# Computed mean nearest-neighbour distance, band gap, work function and surface energy of selected films that contain gallium

Calculations were carried out with the unnamed plane-wave code at the PBEsol level for 15 films that contain gallium. The mean nearest-neighbour distance, band gap, work function and surface energy obtained are listed below.

```
crystal,crystal structure,film,mean nearest-neighbour distance (Å),band gap (eV),work function (eV),surface energy (J/m²)
GaFe3(311),Cu3Au type,5.4 Å,2.43,0.00,4.41,2.546
CaGaPt(010),Pnma,4.4 Å,2.57,0.00,2.77,0.997
La2GaIn(110),P4/mmm,10.7 Å,3.22,0.00,2.92,0.887
CaGa2(10-10),P6_3/mmc,3.8 Å,2.65,0.00,3.41,1.117
Ga3Ir(100),P4_2/mnm,16.2 Å,2.44,0.00,4.79,1.603
NaLiGa8(010),C2/m,4.2 Å,2.61,0.00,3.79,0.676
Al2GaBSb2As2(010),Cm,6.0 Å,2.32,0.00,5.07,0.699
Ga3Bi2P(100),Imm2,6.4 Å,2.48,0.00,4.55,0.485
Ti3Ga(0001),P6_3/mmc,16.1 Å,2.75,0.00,4.18,2.166
GaMo4Se8(001),F-43m,10.1 Å,2.43,0.00,4.92,0.448
ZnGaAu(10-10),P-62m,6.3 Å,2.60,0.00,4.50,0.925
Sc4GaPt3(11-20),R-3m,4.6 Å,2.65,0.00,3.61,1.291
YGa3Pt(100),I-4m2,6.1 Å,2.60,0.00,3.98,1.300
Ga3Pt2(0001),P-3m1,10.5 Å,2.56,0.00,4.38,1.227
GaInSb2(010),Cm,8.5 Å,2.86,0.00,4.41,0.432
```

From the values obtained, no clear connection between the work function and the surface energy is found. The extremes of the surface energy are given by GaFe3(311) with 2.546 J/m² at the upper end and by GaInSb2(010) with 0.432 J/m² at the lower end. A pair with closely matching work functions is formed by GaFe3(311) (4.41 eV) and Ga3Pt2(0001) (4.38 eV). Their surface energies are nevertheless clearly apart, at 2.546 J/m² and 1.227 J/m².